Results for crystals of space group R-3: effective electron mass and band gap

Listed in the table are the effective electron mass and band gap of 10 crystals of space group R-3, computed with PBEsol using the GPAW code. Keep in mind that a different method, PBE, was used to relax the crystal structures before these calculations were done. The mean atomic mass was not obtained from the calculations but simply worked out from each formula.

\begin{tabular}{lrrr}
\hline
crystal & electron mass (mₑ) & band gap (eV) & mean atomic mass (u) \\
\hline
ZrCdB2O6 & 0.646 & 3.651 & 32.1 \\
BaTiAl2O6 & 2.303 & 3.230 & 33.5 \\
NaLiN2O6 & 2.896 & 2.963 & 15.4 \\
Li2TaNbO6 & 0.609 & 2.730 & 38.4 \\
AlGaBi2O6 & 0.372 & 2.501 & 61.1 \\
Ba2TaBiO6 & 0.485 & 2.486 & 76.1 \\
ZrHgB2O6 & 0.803 & 2.309 & 40.9 \\
ScIn3O6 & 0.233 & 1.742 & 48.5 \\
Li2NbBiO6 & 0.735 & 1.291 & 41.2 \\
KBiO3 & 0.475 & 1.217 & 59.2 \\
\hline
\end{tabular}

As a rule, though not without exceptions, the crystals whose mean atomic mass is higher have a smaller effective electron mass. Look at Ba2TaBiO6 and ScIn3O6 to see that the rule is not strict: Ba2TaBiO6 has a higher mean atomic mass (76.1 u against 48.5 u), but a larger effective electron mass (0.485 mₑ against 0.233 mₑ). We see a further exception when ZrHgB2O6 is compared with ZrCdB2O6. Here ZrHgB2O6 has the higher mean atomic mass, 40.9 u against 32.1 u for ZrCdB2O6. Its effective electron mass, however, is larger: 0.803 mₑ for ZrHgB2O6 and 0.646 mₑ for ZrCdB2O6. The effective electron mass ranges from 0.233 mₑ for ScIn3O6 up to 2.896 mₑ for NaLiN2O6.